## Defect formation energy and maximum shift of a host atom for a set of lithium interstitials

For 13 lithium interstitials, defect formation energy and maximum shift of a host atom were calculated with PBEsol using VASP 6.6.1. The results are given below.

```
crystal     crystal structure                                                                      defect  defect formation energy (eV)  max. shift of a host atom (Å)
KSnAs                  P6_3mc                                           Li interstitial, cell of 25 atoms                         0.382                          0.248
HfSi4GeN8                 I-4                                           Li interstitial, cell of 29 atoms                         1.936                          0.388
Pb2TeS                   R-3m                                           Li interstitial, cell of 29 atoms                        -0.341                          0.277
ZrHf2GeO8                P2/m                                           Li interstitial, cell of 25 atoms                        -0.619                          0.352
CuO                  P4_2/mmc                                           Li interstitial, cell of 33 atoms                        -0.610                          0.226
AlBP2                     R3m                                           Li interstitial, cell of 29 atoms                         0.377                          0.086
ZrHfTiGeO8                I-4                                           Li interstitial, cell of 25 atoms                         0.526                          0.198
ZrHfO4                   Pmma                                           Li interstitial, cell of 25 atoms                         0.383                          0.329
InBr                     Cmcm                                           Li interstitial, cell of 25 atoms                        -0.369                          0.364
TiO2                 P4_2/mnm  Li interstitial, −1.2% biaxial strain in the (001) plane, cell of 25 atoms                        -1.067                          0.239
Mg2Si            antifluorite                                           Li interstitial, cell of 25 atoms                        -0.101                          0.081
InBiH6                 P4/mmm                                           Li interstitial, cell of 33 atoms                        -1.031                          0.815
Mg2Ge            antifluorite                                           Li interstitial, cell of 25 atoms                         0.024                          0.081
```

In this table, maximum shift of a host atom and defect formation energy appear unrelated. Conditions: neutral defects, energies relative to the pure elements as the source and sink of atoms.